**Worked example: density of states near the Fermi level, maximum shift of a host atom and defect formation energy of sulfur vacancies in crystals that contain sulfur**

Using the unnamed code at the PBE+D3(BJ) level, we computed the density of states near the Fermi level, maximum shift of a host atom and defect formation energy of 9 sulfur vacancies in crystals that contain sulfur. The table collects these results.

| crystal | crystal structure | defect | DOS within 0.4 eV of the Fermi level (states/eV per atom) | max. shift of a host atom (Å) | defect formation energy (eV) |
|---|---|---|---|---|---|
| TaSnS4 | P2/m | S vacancy (next to 2 Sn and 1 Ta), cell of 23 atoms | 0.267 | 0.46 | 1.267 |
| NbVSnS6 | Cm | S vacancy (next to 2 Nb and 1 Sn), cell of 26 atoms | 0.459 | 0.33 | 1.815 |
| VWS4 | Amm2 | S vacancy (next to 3 V), −3% biaxial strain in the (10-10) plane, cell of 23 atoms | 0.245 | 0.47 | 2.087 |
| NbSeS | P6_3mc | S vacancy, cell of 23 atoms | 0.591 | 0.36 | 2.968 |
| VWMo2S8 | Imm2 | S vacancy (site 2 of 4), cell of 23 atoms | 0.226 | 0.16 | 3.009 |
| NbW3S8 | Pmm2 | S vacancy (site 3 of 4), cell of 23 atoms | 0.239 | 0.10 | 3.340 |
| TaWS4 | Cm | S vacancy (site 1 of 4), cell of 35 atoms | 0.430 | 0.07 | 3.562 |
| TaMoSeS3 | P3m1 | S vacancy (site 2 of 3), cell of 23 atoms | 0.419 | 0.05 | 3.568 |
| NbMoSe2S2 | P3m1 | S vacancy (next to 3 Mo), cell of 23 atoms | 0.471 | 0.06 | 3.650 |

The density of states near the Fermi level is highest for the S vacancy in NbSeS, at 0.591 states/eV per atom, and lowest for the S vacancy in VWMo2S8, at 0.226 states/eV per atom. The defect formation energy does not follow the density of states near the Fermi level in any recognisable way in this set. If we take only the 3 crystals that contain selenium, we find a mean density of states near the Fermi level of 0.494 states/eV per atom, compared with 0.311 states/eV per atom for all others.